# Films that contain iron: calculated surface energy and mean nearest-neighbour distance

This section collects the surface energy and mean nearest-neighbour distance of 14 films that contain iron. Every value was obtained from MACE-MPA-0 calculations carried out in MACE 0.3.16.

| crystal | crystal structure | film | surface energy (J/m²) | mean nearest-neighbour distance (Å) |
|---|---|---|---|---|
| MnFe3NiPt(110) | P4mm | 3.6 Å | 2.1 | 2.4456 |
| FeCoSi4(11-20) | R-3m | 5.7 Å | 1.5 | 2.2978 |
| MnFe2(10-10) | P-3m1 | 13.6 Å | 2.8 | 2.4101 |
| FeCo(010) | Cmme | 6.0 Å | 2.3 | 2.4367 |
| TaFeO4(001) | P2_1/c | 10.2 Å | 1.1 | 1.9343 |
| MnFe(110) | P4/mmm | 3.4 Å | 2.4 | 2.4380 |
| MnFe2Si(110) | Heusler | 7.7 Å | 2.2 | 2.3894 |
| TiFeSb(110) | half-Heusler | 8.3 Å | 1.4 | 2.4057 |
| Zr2Fe(101) | I4/mcm | 8.3 Å | 1.8 | 2.5699 |
| AlFe3(111) | Cu3Au type | 10.4 Å | 2.0 | 2.5125 |
| FeNiB2(010) | Pmn2_1 | 15.3 Å | 2.3 | 1.9332 |
| FeSi(001) | P2_13 | 6.7 Å | 2.1 | 2.3022 |
| ZrFe2Si2(100) | I4/mmm | 3.8 Å | 2.2 | 2.3580 |
| Fe2Si(11-20) | P-3m1 | 5.8 Å | 2.1 | 2.3765 |

No clear relation between the mean nearest-neighbour distance and the surface energy is apparent in this table. The two ends of the range in surface energy are marked by MnFe2(10-10), with 2.8 J/m², and by TaFeO4(001), with 1.1 J/m². Averaged over the 4 crystals that contain manganese, the surface energy is 2.4 J/m², compared with 1.9 J/m² for the others.